# Results for crystals that contain calcium: mean nearest-neighbour distance, formation energy and band gap

This table lists the mean nearest-neighbour distance, formation energy and band gap of 11 crystals that contain calcium, as calculated with r2SCAN in VASP 6.6.1.

```
crystal	structure	mean nearest-neighbour distance (Å)	formation energy (eV/atom)	band gap (eV)
Sr2Ca2As2O	I4/mmm	2.637	-1.79	1.617
Ca3LaPb8	P-4m2	3.158	-0.35	0.000
SrCaPt10	P6/mmm	2.760	-0.59	0.000
Ca2ZrHfO6	P4/mmm	2.208	-3.52	4.022
SrCaN	P2/m	2.478	-0.80	0.000
CaScAl4	Pmma	2.842	-0.42	0.000
Ca4BiSbO	Cmcm	2.703	-1.80	1.226
Ca8Bi3PO2	Amm2	2.654	-1.77	1.355
CaCu2Sn2	Cmcm	2.732	-0.30	0.000
CaCo2Se4	spinel	2.486	-0.65	0.951
CaAuSb	P6_3mc	2.878	-0.93	0.000
```

With 3.158 Å, Ca3LaPb8 has the largest mean nearest-neighbour distance listed, while Ca2ZrHfO6 has the smallest at 2.208 Å. In most cases, the crystals whose band gap is larger have a smaller mean nearest-neighbour distance.

One exception is Ca4BiSbO: its band gap is larger than that of SrCaN (1.226 eV against 0.000 eV), yet its mean nearest-neighbour distance is larger (2.703 Å against 2.478 Å). Another such case involves Ca8Bi3PO2 and CaCo2Se4. Although the band gap of Ca8Bi3PO2 (1.355 eV) is larger than that of CaCo2Se4 (0.951 eV), the mean nearest-neighbour distance of Ca8Bi3PO2 is larger, at 2.654 Å compared with 2.486 Å.